## Calculated Fermi velocity and density of states near the Fermi level of crystals that contain cobalt

For 11 crystals that contain cobalt, the Fermi velocity and density of states near the Fermi level were calculated with PBEsol using Elk, and the results are collected below. Crystal structures were taken from earlier r2SCAN relaxations. The mean atomic mass is not a calculated result but follows from the chemical formula.

```
crystal  structure  mean Fermi velocity (×10⁵ m/s)  mean atomic mass (u)  DOS within 0.2 eV of the Fermi level (states/eV per atom)
TaCo2Cu     P4/mmm                            4.17                  90.6                                                      0.170
TiCo2Ir     P4/mmm                            2.95                  89.5                                                      1.132
Co2RuMo     P4/mmm                            3.23                  78.7                                                      0.855
NbCo2Ru     P4/mmm                            3.25                  78.0                                                      1.039
CoGe2       I4/mmm                            4.97                  68.1                                                      0.567
GaCo     CsCl type                            2.64                  64.3                                                      0.709
MnCo       WC type                            3.15                  56.9                                                      1.303
Al2CoAg    Heusler                            5.26                  55.2                                                      0.574
CoS      NiAs type                            2.92                  45.5                                                      0.849
CoSi2     fluorite                            7.51                  38.4                                                      0.343
CoO      rock salt                            1.18                  37.5                                                      1.977
```

Of all entries, CoO has the highest density of states near the Fermi level, at 1.977 states/eV per atom, and TaCo2Cu the lowest density of states near the Fermi level, at 0.170 states/eV per atom. Crystals with a higher Fermi velocity tend to have a lower density of states near the Fermi level. The trend does not hold for NbCo2Ru and GaCo, among others: NbCo2Ru has the higher Fermi velocity of the two (3.25 ×10⁵ m/s against 2.64 ×10⁵ m/s) but a higher density of states near the Fermi level (1.039 states/eV per atom against 0.709 states/eV per atom).